This table covers 8 crystals that contain selenium. It shows the elastic constant C12 and maximum zone-centre phonon frequency without LO shift of each. The values were computed with MACE-MPA-0, using MACE.

| crystal | C12 (GPa) | max. phonon at Γ, no LO shift (cm⁻¹) |
|---|---|---|
| Zr2HfTiSe8 (P-42m) | 56 | 242.4 |
| ScTlTeSe (R3m) | 15 | 219.1 |
| Mg3Te2Se (P3m1) | 31 | 280.0 |
| Li2ZnSeO (P4/mmm) | 29 | 496.8 |
| ZnHg3Se2S2 (P3m1) | 36 | 260.4 |
| NaAgSe (I4/mmm) | 21 | 244.4 |
| NbPdSe (P2_13) | 70 | 197.8 |
| InMo4Se8 (F-43m) | 56 | 290.7 |

Li2ZnSeO has the highest maximum zone-centre phonon frequency without LO shift in the table, at 496.8 cm⁻¹. NbPdSe has the lowest, at 197.8 cm⁻¹. The maximum zone-centre phonon frequency without LO shift and the elastic constant C12 seem unrelated in this set. Compare Zr2HfTiSe8 with NaAgSe. Their maximum zone-centre phonon frequencies without LO shift are close, 242.4 cm⁻¹ and 244.4 cm⁻¹. Their elastic constants C12 are not, 56 GPa and 21 GPa.